The table lists the density and density of states near the Fermi level of 13 crystals of space group P-62m. All values were calculated with r2SCAN in the unnamed code.

| crystal | density (g/cm³) | DOS within 0.2 eV of the Fermi level (states/eV per atom) |
|---|---|---|
| YAgSn | 7.40 | 0.137 |
| NiPdSi | 8.60 | 0.233 |
| Al2Pd | 5.93 | 0.313 |
| In5AgTe3 | 6.51 | 0.337 |
| Zr3Al3PdRh2 | 7.11 | 0.465 |
| W6Si2Ge | 15.30 | 0.487 |
| TaC | 13.22 | 0.551 |
| TiNiGe | 7.24 | 0.590 |
| ThZnIr | 13.26 | 0.635 |
| NbPdSi | 8.33 | 0.815 |
| Lu3Sc5Te | 6.25 | 0.952 |
| Lu3Sc5Se | 6.18 | 1.042 |
| Lu3Sc5S | 5.99 | 1.066 |

The density of states near the Fermi level ranges from 0.137 states/eV per atom for YAgSn to 1.066 states/eV per atom for Lu3Sc5S. No clear trend connects the density with the density of states near the Fermi level in this set.